Listed below are the calculated effective electron mass and band gap of 9 crystals of four elements. The calculations were done with PBE+D3(BJ) in GPAW 26.7.0. All structures were taken from an earlier relaxation with LDA. The mean atomic mass is given for reference. It depends only on the formula and was not computed.

| crystal | mean atomic mass (u) | electron mass (mₑ) | band gap (eV) |
|---|---|---|---|
| LiLaSn2O6 (Pmm2) | 47.9 | 0.244 | 1.856 |
| NaLaSn2O6 (Pmm2) | 49.5 | 0.245 | 1.992 |
| KLaSn2O6 (P4/mmm) | 51.1 | 0.233 | 1.891 |
| Mg4TeSe2S (Amm2) | 51.9 | 0.220 | 1.858 |
| Rb2LiBiCl6 (P4/mmm) | 60.0 | 0.202 | 1.421 |
| AlCu2BSe4 (I-4) | 60.1 | 0.144 | 1.586 |
| Cs2LiBiCl6 (P4/mmm) | 69.4 | 0.212 | 1.353 |
| Zn4TeSe2S (Amm2) | 72.4 | 0.125 | 0.766 |
| ZnCdHgS3 (Imm2) | 79.1 | 0.102 | 0.793 |

In most cases, a larger effective electron mass goes together with a lower mean atomic mass. The trend does not hold for NaLaSn2O6 and LiLaSn2O6. Although NaLaSn2O6 has the larger effective electron mass of the two (0.245 mₑ against 0.244 mₑ), its mean atomic mass is higher than that of LiLaSn2O6 (49.5 u against 47.9 u). Among the crystals in the table, NaLaSn2O6 has the largest effective electron mass (0.245 mₑ) and ZnCdHgS3 has the smallest effective electron mass (0.102 mₑ). The mean effective electron mass is 0.241 mₑ for the 3 crystals that contain tin and 0.168 mₑ for all other entries.